**Results for crystals of space group Pm-3m: volume per atom and elastic constant C11**

For 14 crystals of space group Pm-3m, the table gives the volume per atom and elastic constant C11 as calculated with PBE in the unnamed code.

```
crystal,volume per atom (Å³),C11 (GPa)
Hf3NbC4,12.2,541
Fe4C,10.6,347
YB6,9.8,456
Na3TlTe3,35.9,44
HfTa3C4,11.5,688
Lu3PbS4,21.4,190
Ge4Se3S,22.1,161
Co3HgC,11.4,355
SrSn3Te4,34.3,101
HgPd3C,14.8,229
SrCd3O4,14.5,179
LaLu3S4,21.2,235
Li3TlTe3,31.2,52
Mn3GaC,11.0,440
```

In most cases, where the elastic constant C11 is higher, the volume per atom is smaller. Compare Hf3NbC4 and Fe4C: the first has the higher elastic constant C11, 541 GPa against 347 GPa, but its volume per atom is larger, 12.2 Å³ against 10.6 Å³. Averaged over the 3 crystals that contain tellurium, the volume per atom is 33.8 Å³. Over the remaining crystals it is 14.6 Å³. As a rule, PBE overestimates volumes slightly, which makes the calculated densities slightly too low.